This table collects 14 point defects in crystals that contain scandium. Their maximum shift of a host atom, defect formation energy and outward shift of the neighbours were calculated with UPET 0.3.1 at the PET-OMat-S+D3(BJ) level.

| crystal | crystal structure | defect | max. shift of a host atom (Å) | defect formation energy (eV) | mean outward shift of neighbours (Å) |
|---|---|---|---|---|---|
| YSc5In2N8 | R3m | Sc-on-In antisite (site 2 of 2), cell of 48 atoms | 0.056 | −4.525 | −0.05 |
| MgScGaO4 | R3m | Sc-on-Mg antisite, cell of 28 atoms | 0.069 | −0.979 | 0.01 |
| YSc3In2N6 | Amm2 | N vacancy (next to 2 In, 3 Sc and 1 Y), cell of 23 atoms | 0.250 | 2.354 | 0.00 |
| Sc3InN4 | Cmmm | N vacancy (next to 1 In and 5 Sc), cell of 31 atoms | 0.340 | 3.383 | 0.02 |
| Y2Sc3N5 | R-3m | N vacancy (site 2 of 3), cell of 29 atoms | 0.123 | 3.579 | 0.10 |
| ScAlN2 | P3m1 | N vacancy (site 7 of 8), cell of 47 atoms | 0.108 | 3.583 | −0.07 |
| Sc3AlN4 | P-43m | N vacancy, cell of 31 atoms | 0.046 | 3.592 | 0.02 |
| Sc3Al2N5 | R-3m | N vacancy (site 1 of 3), cell of 39 atoms | 0.067 | 4.015 | 0.05 |
| ScTaS6 | Pm | Sc vacancy, cell of 31 atoms | 0.528 | 6.492 | −0.14 |
| Sc4In3N7 | R-3m | Sc vacancy (site 1 of 2), cell of 41 atoms | 0.167 | 9.164 | 0.15 |
| YSc2In2N5 | R-3m | Sc vacancy, cell of 29 atoms | 0.173 | 9.292 | 0.16 |
| Sc5In2N7 | C2/m | In-on-N antisite (site 2 of 4), cell of 28 atoms | 0.289 | 9.777 | 0.26 |
| LaScAl2O6 | Imm2 | Sc vacancy, cell of 39 atoms | 0.355 | 11.816 | 0.25 |
| Sc2GaInO6 | R3 | Sc vacancy (site 2 of 2), cell of 39 atoms | 0.201 | 13.458 | 0.18 |

At the upper end of the defect formation energy range is the Sc vacancy in Sc2GaInO6, with 13.458 eV. At the lower end is the Sc-on-In antisite in YSc5In2N8, with −4.525 eV. Crystals with a higher defect formation energy tend to have a larger outward shift of the neighbours as well, though not in every case. One exception is the Sc vacancy in ScTaS6. Its defect formation energy is higher than that of the N vacancy in Sc3InN4 (6.492 eV against 3.383 eV), yet its outward shift of the neighbours is smaller (−0.14 Å against 0.02 Å). With a defect formation energy of 3.579 eV for the N vacancy in Y2Sc3N5 and 3.583 eV for the N vacancy in ScAlN2, the two are almost equal in defect formation energy. Their outward shift of the neighbours values, 0.10 Å and −0.07 Å, are not.